### Crystals of space group Cmmm that contain oxygen: calculated formation energy and volume per atom

For 15 crystals of space group Cmmm that contain oxygen, the formation energy and volume per atom were calculated in SIESTA at the vdW-DF-cx level and are listed below.

<table>
<tr><th>crystal</th><th>formation energy (eV/atom)</th><th>volume per atom (Å³)</th></tr>
<tr><td>InWO4</td><td>-1.90</td><td>12.306</td></tr>
<tr><td>RuPbO4</td><td>-0.96</td><td>12.923</td></tr>
<tr><td>GaCuO2</td><td>-1.18</td><td>12.652</td></tr>
<tr><td>Ta2O5</td><td>-2.98</td><td>13.878</td></tr>
<tr><td>SiGeO4</td><td>-2.21</td><td>8.845</td></tr>
<tr><td>TaBiO4</td><td>-2.21</td><td>14.390</td></tr>
<tr><td>Ta2MoO8</td><td>-2.63</td><td>13.857</td></tr>
<tr><td>BaSrHf2O6</td><td>-3.68</td><td>14.167</td></tr>
<tr><td>LiLa4AuO8</td><td>-2.83</td><td>13.852</td></tr>
<tr><td>LiLa4CuO8</td><td>-3.03</td><td>12.962</td></tr>
<tr><td>W2MoO9</td><td>-2.13</td><td>15.160</td></tr>
<tr><td>ZrHfO4</td><td>-3.66</td><td>12.659</td></tr>
<tr><td>LiLa4AgO8</td><td>-2.85</td><td>13.671</td></tr>
<tr><td>BiVO4</td><td>-1.80</td><td>13.048</td></tr>
<tr><td>GaInO2</td><td>-1.33</td><td>18.082</td></tr>
</table>

Formation energy and volume per atom do not appear to be related in any clear way here. Of all entries, GaInO2 has the largest volume per atom at 18.082 Å³, while SiGeO4 has the smallest at 8.845 Å³. Along the series LiLa4CuO8 12.962 Å³, LiLa4AgO8 13.671 Å³, LiLa4AuO8 13.852 Å³, one element moves down its group and the volume per atom rises at each step.